### Films that contain silicon: work function and density of states near the Fermi level

This table holds calculated values for 14 films that contain silicon. It gives their work function and density of states near the Fermi level. PBEsol in GPAW 26.7.0 was used. Relaxation of the structures was done earlier, with PBE.

| crystal | crystal structure | film | work function (eV) | DOS within 0.2 eV of the Fermi level (states/eV per atom) |
|---|---|---|---|---|
| TiSi(010) | Pnma | 7.3 Å | 4.014 | 0.689 |
| Ta2NbSi6(001) | C222 | 13.2 Å | 4.272 | 0.674 |
| TiTaSi2(010) | – | 8 Å, Ta at the surface | 4.041 | 0.671 |
| W2MoSi6(010) | Fmmm | 7.9 Å | 4.486 | 0.595 |
| TiSiGe(110) | F222 | 8.5 Å | 4.071 | 0.566 |
| MoSiGe(010) | P2_1/m | 3.4 Å | 4.611 | 0.561 |
| W2Si3Ge(010) | – | 12 Å, Ge at the surface | 4.469 | 0.553 |
| Pd2W10Si15Ge3(010) | – | 12 Å, Pd at the surface | 4.762 | 0.478 |
| Ni2SiGe(001) | – | 12 Å, Ge at the surface | 4.520 | 0.449 |
| Pt2SiGe(010) | – | 12 Å, Ge at the surface | 4.757 | 0.442 |
| Si3C(11-20) | R3m | 5.1 Å | 4.987 | 0.379 |
| NiSi(001) | P2_13 | 11.3 Å | 4.777 | 0.362 |
| NiSi2(111) | fluorite | 9.4 Å | 4.604 | 0.359 |
| WSiC2(11-20) | P6_3mc | 7.8 Å | 4.754 | 0.294 |

The work function ranges from 4.014 eV for TiSi(010) to 4.987 eV for Si3C(11-20). Crystals with a higher density of states near the Fermi level mostly have a smaller work function. The tendency does not hold for Pd2W10Si15Ge3(010) and NiSi2(111). The density of states near the Fermi level of Pd2W10Si15Ge3(010) is higher (0.478 states/eV per atom, against 0.359 states/eV per atom for NiSi2(111)). Its work function is larger (4.762 eV, against 4.604 eV). Among the crystals, 3 contain titanium. On average, their work function is 4.042 eV. The remaining crystals average 4.636 eV.